A table of maximum zone-centre phonon frequency without LO shift, mean nearest-neighbour distance and minimum optical phonon frequency for crystals that contain boron

We calculated the maximum zone-centre phonon frequency without LO shift, mean nearest-neighbour distance and minimum optical phonon frequency for 10 crystals that contain boron and collected the results in the table below. The method was SevenNet-0, and the program was SevenNet.

```
crystal             max. phonon at Γ, no LO shift (cm⁻¹)  mean nearest-neighbour distance (Å)  min. optical phonon at Γ (cm⁻¹)
AlInB2N4 (P3m1)                                  1203.25                               1.6884                            87.20
InBN2 (P3m1)                                     1066.32                               1.7302                           -87.98
NbB (Cmcm)                                        581.92                               2.1586                           130.97
La3Fe4Os4B6 (Fmm2)                                603.71                               2.2653                            59.36
Ru6Si2B (P-62m)                                   530.48                               2.3485                            31.29
Al2B3Sb5 (Imm2)                                   525.11                               2.3680                            53.96
Al4B4P7N (Cm)                                     799.85                               2.0072                          -480.62
TiMoB3 (Cmcm)                                     784.12                               1.9938                            70.32
FeNiB (Ima2)                                      543.61                               2.0949                          -259.02
ScB4N5 (R3m)                                     1266.45                               1.5794                          -101.93
```

As a rule, a larger mean nearest-neighbour distance went along with a lower maximum zone-centre phonon frequency without LO shift in this table. The rule was a tendency, and it had exceptions. Not all crystals followed this. Compared with FeNiB, La3Fe4Os4B6 had a larger mean nearest-neighbour distance, 2.2653 Å against 2.0949 Å, and still a higher maximum zone-centre phonon frequency without LO shift, 603.71 cm⁻¹ against 543.61 cm⁻¹.

We listed imaginary frequencies as negative numbers in this table. Wherever one appeared, the structure was not stable in the form we had computed.